**Distance to the site's neighbours, substitution energy and change in volume per atom across point defects in crystals that contain cadmium**

The table lists the distance to the site's neighbours, substitution energy and change in volume per atom of 11 point defects in crystals that contain cadmium, calculated with MACE-MPA-0 in MACE.

\begin{tabular}{lrrrrr}
\hline
crystal & crystal structure & defect & mean distance to neighbours (Å) & substitution energy (eV) & change in volume (\%) \\
\hline
Zn2Cd2HgS5 & R3m & Cu-doped, cell of 40 atoms & 2.39 & 1.3 & -0.323 \\
Zn3CdSeS3 & Cm & Cl-doped, +1.6\% biaxial strain in the (001) plane, cell of 32 atoms & 2.70 & 0.1 & 0.125 \\
Cd2TeSe & R3m & Al-doped, cell of 28 atoms & 2.54 & 0.3 & -1.056 \\
Mg2ZnCdTe4 & P3m1 & Al-doped, cell of 32 atoms & 2.69 & 0.4 & -1.954 \\
CdS & I-4m2 & Cl-doped, −0.5\% biaxial strain in the (001) plane, cell of 32 atoms & 2.81 & -0.2 & 0.664 \\
CdSnP2 & R3m & Sb-doped, cell of 28 atoms & 2.64 & 0.6 & 0.418 \\
Mg3CdTe3Se & Pmm2 & In-doped, cell of 32 atoms & 2.88 & 1.7 & 0.613 \\
CdPtF6 & R-3 & Bi-doped, cell of 32 atoms & 2.23 & -3.7 & 6.868 \\
Zn5CdO6 & P3m1 & N-doped, cell of 36 atoms & 1.94 & 3.9 & -0.259 \\
Zn5Cd2Se2S5 & R3m & Sb-doped, cell of 42 atoms & 2.68 & 2.4 & 1.739 \\
Mg2Cd4Se3S3 & P-3m1 & As-doped, cell of 36 atoms & 2.74 & 2.0 & 1.046 \\
\hline
\end{tabular}

In this table, distance to the site's neighbours and substitution energy show no clear relation. Of all entries, N-doped Zn5CdO6 has the highest substitution energy, at 3.9 eV, and Bi-doped CdPtF6 the lowest, at -3.7 eV. Energies of the defects, all neutral, refer to exchange of atoms with the pure elements.